We calculate the mean nearest-neighbour distance and density of 9 crystals of space group P-62m. We use PET-MAD-S 1.6 and run the calculations in UPET 0.3.1. The table below shows the results. Mean atomic mass is a property of the formula. It is not an output of the calculations.

| crystal | mean nearest-neighbour distance (Å) | mean atomic mass (u) | density (g/cm³) |
|---|---|---|---|
| Sc2Si | 2.802 | 39.3 | 3.258 |
| TiCrP | 2.400 | 43.6 | 5.695 |
| Mg2Sn | 3.104 | 55.8 | 4.035 |
| LuInPd | 2.835 | 132.1 | 10.632 |
| Ti2Si | 2.585 | 41.3 | 4.351 |
| Pd2Si | 2.463 | 80.3 | 9.432 |
| Pd6SiGe2 | 2.503 | 90.2 | 10.197 |
| Ge5C | 2.089 | 62.5 | 5.579 |
| NiPdAs | 2.418 | 80.0 | 9.608 |

In this table the density and the mean nearest-neighbour distance show no clear relation. Mg2Sn has the largest mean nearest-neighbour distance in the table, at 3.104 Å. Ge5C has the smallest, at 2.089 Å.